Calculated densities of states near the Fermi level of crystals that contain potassium

For 14 crystals that contain potassium, the densities of states near the Fermi level were calculated with LDA, using GPAW 26.7.0, and are collected in the table that follows. All structures entered the calculations in the form obtained from an earlier relaxation with r2SCAN. The mean atomic mass requires no calculation of the kind described above, since it is fixed by the formula.

```
crystal                    mean atomic mass (u)  DOS within 0.2 eV of the Fermi level (states/eV per atom)
K2NbRuO6 (Fm-3m)                             37                                                      0.524
K2TiWO6 (P4/mmm)                             41                                                      0.082
KCuP (P6_3/mmc)                              45                                                      0.640
K2HfRuO6 (Fm-3m)                             45                                                      0.498
K2TaRuO6 (Fm-3m)                             46                                                      0.547
K2NbBiO6 (Pmm2)                              48                                                      0.234
KLaRu2O6 (I-42m)                             48                                                      0.734
K2Ga2TeSO2 (Pmm2)                            51                                                      0.169
K2TaBiO6 (Amm2)                              56                                                      0.259
K2In2TeSO2 (Pmm2)                            62                                                      0.191
KSnP (P6_3/mmc)                              63                                                      0.530
K2TaBr6 (Fm-3m)                              82                                                      0.924
K2HgSnTe2S2 (Fmm2)                           90                                                      0.127
KHgBr3 (cubic perovskite)                    96                                                      0.176
```

The density of states near the Fermi level ranges from 0.082 states/eV per atom for K2TiWO6 to 0.924 states/eV per atom for K2TaBr6. For these crystals, knowing the mean atomic mass tells us little about the density of states near the Fermi level.

Whether each of these crystals can be made is not settled by calculations of this kind. Some of them exist only on paper.